## Calculated density and mean nearest-neighbour distance of crystals of three elements

The values of density and mean nearest-neighbour distance in this table are calculated, not measured. They come from LDA runs in Quantum ESPRESSO for 14 crystals of three elements. The mean atomic mass is not a calculated result. It follows from the formula.

| crystal | structure | mean atomic mass (u) | density (g/cm³) | mean nearest-neighbour distance (Å) |
|---|---|---|---|---|
| CrWB2 | Amm2 | 64 | 11.74 | 2.008 |
| Pt6SiGe2 | P-62m | 149 | 17.02 | 2.456 |
| Mo4As3P | C2 | 80 | 8.71 | 2.474 |
| BaFe2Te3 | Cmcm | 105 | 6.71 | 2.643 |
| MgTiO3 | R3c | 24 | 4.05 | 1.879 |
| MgCuSb | half-Heusler | 70 | 6.17 | 2.637 |
| ZrVSi2 | Pmn2_1 | 50 | 5.59 | 2.474 |
| CuSbCl4 | P2/m | 55 | 4.08 | 2.458 |
| LaRu2Si2 | I4/mmm | 79 | 7.74 | 2.529 |
| GaAlN2 | P3m1 | 31 | 4.85 | 1.895 |
| AlMoB | Cmcm | 45 | 6.59 | 2.135 |
| ScGaN2 | R-3m | 36 | 5.91 | 2.144 |
| RuSiO4 | I4_1md | 32 | 6.02 | 1.790 |
| AlCuRu | half-Heusler | 64 | 7.40 | 2.408 |

Where the mean nearest-neighbour distance is larger, the mean atomic mass is mostly higher too. Compare MgCuSb with Pt6SiGe2. The mean nearest-neighbour distance of MgCuSb is larger, at 2.637 Å versus 2.456 Å. Its mean atomic mass, at 70 u versus 149 u, is lower all the same.

Likewise, ZrVSi2 has a larger mean nearest-neighbour distance than CrWB2, at 2.474 Å compared with 2.008 Å. Its mean atomic mass of 50 u is nevertheless lower than the 64 u of CrWB2. Pt6SiGe2 and ZrVSi2 are close in mean nearest-neighbour distance: 2.456 Å and 2.474 Å. In mean atomic mass they are far apart: 149 u and 50 u.